Crystals of three elements: minimum direct gap and minimum optical phonon frequency

We calculated the minimum direct gap and minimum optical phonon frequency of 11 crystals of three elements with r2SCAN, using VASP, and collected the results in the table.

| crystal | structure | minimum direct gap (eV) | min. optical phonon at Γ (cm⁻¹) |
|---|---|---|---|
| AlInAs2 | R3m | 1.1 | 59.49 |
| ThPdSn | half-Heusler | 0.7 | 127.94 |
| RbCaBr3 | cubic perovskite | 5.1 | 11.44 |
| NbAlO4 | I-4m2 | 2.3 | 177.72 |
| CaGa2P2 | P6_3/mmc | 1.3 | 60.84 |
| Si7SnC8 | F-43m | 1.7 | 170.47 |
| Si7PbC8 | F-43m | 1.9 | 137.26 |
| Cd2TeSe | R3m | 0.6 | 30.92 |
| B2PN | R3m | 1.6 | 307.25 |
| BeSnAs2 | I-42d | 1.2 | 83.73 |
| BaSiF6 | R-3m | 8.8 | -35.89 |

Start with the extremes: the minimum direct gap is largest for BaSiF6, at 8.8 eV, and smallest for Cd2TeSe, at 0.6 eV. There is no clear tendency between minimum optical phonon frequency and minimum direct gap among these crystals. Negative entries here are imaginary frequencies written as negative numbers. Each one shows that the structure is not stable in this form.